This table holds calculated values, not measured ones: the mean nearest-neighbour distance and shear modulus of 6 crystals of space group C2, obtained with PET-OMAD-S in UPET.

```
crystal       mean nearest-neighbour distance (Å)  shear modulus (GPa)
TiNbSi2Ge2                                 2.5779                  105
Ta2Nb2Bi3As                                2.7203                   52
ScInCu2W4O16                               1.8944                   50
Zn2Si2As3P                                 2.3250                   45
Si8GeSn3                                   2.4366                   36
Pb3As2O8                                   1.8896                   22
```

Of all the crystals here, TiNbSi2Ge2 has the highest shear modulus (105 GPa), while Pb3As2O8 has the lowest (22 GPa). Crystals with a larger mean nearest-neighbour distance mostly have a higher shear modulus as well. The tendency does not hold for Si8GeSn3 and ScInCu2W4O16. The mean nearest-neighbour distance of Si8GeSn3 is 2.4366 Å and that of ScInCu2W4O16 is 1.8944 Å, but the shear modulus of Si8GeSn3, 36 GPa, is lower than the 50 GPa of ScInCu2W4O16.